## Volume per atom and density of states near the Fermi level of crystals of space group P2/m

This table lists the volume per atom and density of states near the Fermi level of 15 crystals of space group P2/m. The values were calculated with WC in SIESTA 5.4.2. The mean atomic mass column was not calculated. It comes from the formula of each crystal.

| crystal | mean atomic mass (u) | volume per atom (Å³) | DOS within 0.2 eV of the Fermi level (states/eV per atom) |
|---|---|---|---|
| NiMo | 77 | 12.99 | 0.86 |
| TiNb2MoN4 | 48 | 10.25 | 0.28 |
| NbWMo2 | 117 | 16.05 | 0.46 |
| ZrNb2MoN4 | 54 | 10.86 | 0.29 |
| BaSrSi4 | 56 | 23.96 | 0.26 |
| CaIn2C2 | 59 | 17.95 | 0.28 |
| HfNb2MoN4 | 65 | 10.77 | 0.27 |
| Li2CoGeO4 | 26 | 8.94 | 0.38 |
| NiRu2Mo | 89 | 13.45 | 1.19 |
| WMoN | 98 | 11.99 | 0.55 |
| BaNaSi4 | 45 | 23.55 | 0.35 |
| FeCoNiPd | 70 | 11.89 | 0.91 |
| HfMo3N4 | 65 | 10.33 | 0.43 |
| CaGa2C2 | 41 | 14.63 | 0.32 |
| BaLaSi4 | 65 | 22.86 | 0.48 |

There is no obvious pattern linking the mean atomic mass to the volume per atom in these data. The crystals TiNb2MoN4 10.25 Å³, ZrNb2MoN4 10.86 Å³, HfNb2MoN4 10.77 Å³ differ in only one element. The volume per atom does not follow a simple trend down the group. A mean volume per atom of 23.46 Å³ is found for the 3 crystals that contain barium. The remaining crystals give a mean of 12.51 Å³.